Worked example: elastic constant C12, longitudinal speed of sound, elastic constant C13 and volume per atom of crystals of space group R-3m

Using MACE at the MACE-MPA-0 level, we computed the elastic constant C12, longitudinal speed of sound, elastic constant C13 and volume per atom of 16 crystals of space group R-3m. The table collects these results.

| crystal | C12 (GPa) | longitudinal speed of sound (km/s) | C13 (GPa) | volume per atom (Å³) |
|---|---|---|---|---|
| Ti2Co3Ir3 | 159.99 | 5.44 | 128 | 13.3 |
| MgTl2N2 | 64.03 | 3.63 | 40 | 16.1 |
| TiTaB2 | 128.55 | 6.90 | 175 | 11.8 |
| Nb5C2N3 | 232.00 | 7.11 | 267 | 11.2 |
| MnW3 | 172.77 | 5.18 | 209 | 15.2 |
| NiCu5O8 | 125.90 | 5.94 | 121 | 10.2 |
| NbAlC2 | 163.78 | 8.19 | 151 | 10.8 |
| ThB2C | 118.83 | 5.98 | 122 | 12.5 |
| CaMgS2 | 39.44 | 6.84 | 38 | 20.5 |
| KGaO2 | 87.74 | 6.16 | 42 | 12.5 |
| Li3NbGa3O8 | 90.13 | 5.77 | 33 | 10.4 |
| Sc3S2 | 32.28 | 6.64 | 58 | 19.5 |
| Zn2PdPtO4 | 81.34 | 4.58 | 81 | 12.1 |
| CaZrP2 | 34.30 | 6.33 | 46 | 21.3 |
| LiAg7O4 | 65.16 | 3.20 | 53 | 18.0 |
| Zr3Hf2C5 | 147.92 | 7.77 | 151 | 13.0 |

In most cases, the crystal with the higher elastic constant C13 also has the higher elastic constant C12. The tendency does not hold for Sc3S2 and Li3NbGa3O8. The elastic constant C13 of Sc3S2 is higher, 58 GPa against 33 GPa, but its elastic constant C12, 32.28 GPa, is lower than that of Li3NbGa3O8, 90.13 GPa. No crystal in the table exceeds Nb5C2N3 in elastic constant C13 (267 GPa), and none falls below Li3NbGa3O8 (33 GPa).